**Minimum direct gaps of crystals that contain strontium**

The minimum direct gaps tabulated here were calculated for 9 crystals that contain strontium. The calculations used GLLB-SC and were run in GPAW. Structural relaxation was carried out separately, with PBE, before the present calculations were run. Of the quantities tabulated, only the mean atomic mass is obtained from the formula rather than calculated.

| crystal | structure | mean atomic mass (u) | minimum direct gap (eV) |
|---|---|---|---|
| SrPbPI | Pmm2 | 113.2 | 1.857 |
| SrCa3Hg2Sn2 | P-4m2 | 105.8 | 0.557 |
| SrCd2P2 | P-3m1 | 74.9 | 1.592 |
| Ba3SrO4 | Pm-3m | 70.5 | 4.888 |
| SrHfO3 | Amm2 | 62.8 | 7.050 |
| SrZrO3 | Amm2 | 45.4 | 6.738 |
| BaSrTi2O6 | Amm2 | 41.7 | 4.454 |
| SrTiO3 | Amm2 | 36.7 | 4.444 |
| Sr2SiCO6 | R32 | 31.1 | 7.082 |

As a rule, though not without exceptions, the crystals with a larger minimum direct gap are those with a lower mean atomic mass. An exception is SrHfO3 compared with SrTiO3: although the minimum direct gap of SrHfO3 is larger (7.050 eV against 4.444 eV), its mean atomic mass is higher (62.8 u against 36.7 u). If the table is divided according to whether the crystals contain oxygen, the 6 that do have a mean minimum direct gap of 5.776 eV and the rest 1.335 eV.